Calculated distance to the site's neighbours and gap between filled and empty levels for sodium-doped crystals

The table below lists the distance to the site's neighbours and gap between filled and empty levels of 18 sodium-doped crystals, all calculated with PBEsol in VASP.

```
crystal     crystal structure                                                                defect  mean distance to neighbours (Å)  gap between filled and empty levels (eV)
LiHf2BiO6                  R3                                            Na-doped, cell of 40 atoms                            2.466                                      3.10
MgHgTe2                   R3m                                            Na-doped, cell of 28 atoms                            2.950                                      0.00
SrF2                 fluorite                                            Na-doped, cell of 24 atoms                            2.525                                      0.00
SrCd2As2                P-3m1  Na-doped, +1.2% biaxial strain in the (0001) plane, cell of 30 atoms                            3.157                                      0.00
CaMgC2N4                 C2/m                                            Na-doped, cell of 32 atoms                            2.460                                      0.00
Mg3CdF8                  Cmcm                                            Na-doped, cell of 24 atoms                            2.207                                      0.00
LiAlO2               P4_12_12                                            Na-doped, cell of 32 atoms                            2.197                                      4.45
LiBiCl6                   R-3                                            Na-doped, cell of 32 atoms                            2.789                                      0.77
KBrO4                  I4_1/a                                            Na-doped, cell of 24 atoms                            2.745                                      3.01
K3SbO4                   P2/c                                            Na-doped, cell of 32 atoms                            2.573                                      2.00
CaTiSiO5                 C2/c                                            Na-doped, cell of 32 atoms                            2.528                                      0.22
MgZnSnSe4                 I-4                                            Na-doped, cell of 35 atoms                            2.779                                      0.00
Cu2ZnSnS4                 I-4                                            Na-doped, cell of 32 atoms                            2.572                                      0.00
LiIn2AgTe4                I-4                                            Na-doped, cell of 32 atoms                            2.939                                      0.74
K3TaO8                  I-42m                                            Na-doped, cell of 24 atoms                            2.695                                      3.00
KZnF3        cubic perovskite                                            Na-doped, cell of 40 atoms                            2.831                                      3.57
GaN                  wurtzite                                            Na-doped, cell of 36 atoms                            2.226                                      0.00
CaCd2P2                 P-3m1                                            Na-doped, cell of 30 atoms                            2.998                                      0.00
```

The distance to the site's neighbours ranges from 2.197 Å for Na-doped LiAlO2 up to 3.157 Å for Na-doped SrCd2As2. In this table the gap between filled and empty levels and the distance to the site's neighbours show no clear relation to each other.